## Longitudinal speed of sound and effective electron mass for a set of crystals of space group R3 that contain oxygen

The table below lists the longitudinal speed of sound and effective electron mass of 7 crystals of space group R3 that contain oxygen, all calculated with PBE in GPAW 26.7.0.

<table>
<tr><th>crystal</th><th>longitudinal speed of sound (km/s)</th><th>electron mass (mₑ)</th></tr>
<tr><td>MgZnSi2O6</td><td>8.43</td><td>0.37</td></tr>
<tr><td>Al3InO6</td><td>8.38</td><td>0.34</td></tr>
<tr><td>Mg2ZrHfO6</td><td>6.45</td><td>2.21</td></tr>
<tr><td>AlIn3O6</td><td>6.34</td><td>0.20</td></tr>
<tr><td>MgCdSn2O6</td><td>5.78</td><td>0.22</td></tr>
<tr><td>CaCdSn2O6</td><td>5.67</td><td>0.25</td></tr>
<tr><td>ZnCdSn2O6</td><td>5.16</td><td>0.17</td></tr>
</table>

There is a tendency here: the larger the effective electron mass, the higher the longitudinal speed of sound. It does not hold for every pair. Compared with AlIn3O6, CaCdSn2O6 has the larger effective electron mass (0.25 mₑ against 0.20 mₑ), yet its longitudinal speed of sound of 5.67 km/s is lower than the 6.34 km/s of AlIn3O6. Of the crystals in the table, MgZnSi2O6 has the highest longitudinal speed of sound, at 8.43 km/s, and ZnCdSn2O6 has the lowest, at 5.16 km/s. The mean longitudinal speed of sound is 5.54 km/s for the 3 crystals that contain cadmium, and 7.40 km/s for those that do not.